### Crystals of space group Cmmm: calculated formation energy, volume per atom and band gap

Here are the formation energy, volume per atom and band gap I calculated for 17 crystals of space group Cmmm, using SCAN as implemented in VASP. Unlike the other columns, the mean atomic mass was not calculated but simply taken from the formula.

```
crystal,formation energy (eV/atom),volume per atom (Å³),mean atomic mass (u),band gap (eV)
Sr4MgZnN4,-0.712,19.5,49.6,0.49
BaMgC4,0.214,19.5,34.9,2.16
NbAg,0.247,17.4,100.4,0.00
SrMgC4,0.109,16.9,26.7,2.29
AgMo,0.547,16.0,101.9,0.00
CaMgC4,0.067,15.1,18.7,2.28
LaNbO4,-3.239,14.7,49.3,2.41
ZrTaCo4Si4,-0.619,12.7,62.0,0.00
ZrGeO4,-2.732,11.1,38.0,1.89
FeCo3,-0.069,11.0,58.2,0.00
Sc2AlInN4,-1.349,11.0,36.0,1.33
HfGeO4,-2.810,10.8,52.5,2.20
SiPbO4,-1.724,10.7,49.9,0.54
HfSiO4,-3.246,10.0,45.1,2.43
SnSiO4,-2.309,9.8,35.1,2.95
AlWO4,-2.693,9.8,45.8,0.00
Si2GeSnO8,-2.328,9.2,31.3,3.28
```

Stepping down the group for the one element that changes does not move the band gap consistently either way, as the series CaMgC4 2.28 eV, SrMgC4 2.29 eV, BaMgC4 2.16 eV shows. The band gap tends to move opposite to the mean atomic mass, in the sense that crystals whose mean atomic mass is higher mostly have a smaller band gap.

An example that does not follow the pattern is LaNbO4, whose mean atomic mass of 49.3 u exceeds the 34.9 u of BaMgC4, while the band gap of LaNbO4 (2.41 eV) is larger than that of BaMgC4 (2.16 eV). HfGeO4 and AlWO4 go against it too, since HfGeO4 has the higher mean atomic mass (52.5 u against 45.8 u) and yet its band gap is larger than that of AlWO4 (2.20 eV against 0.00 eV).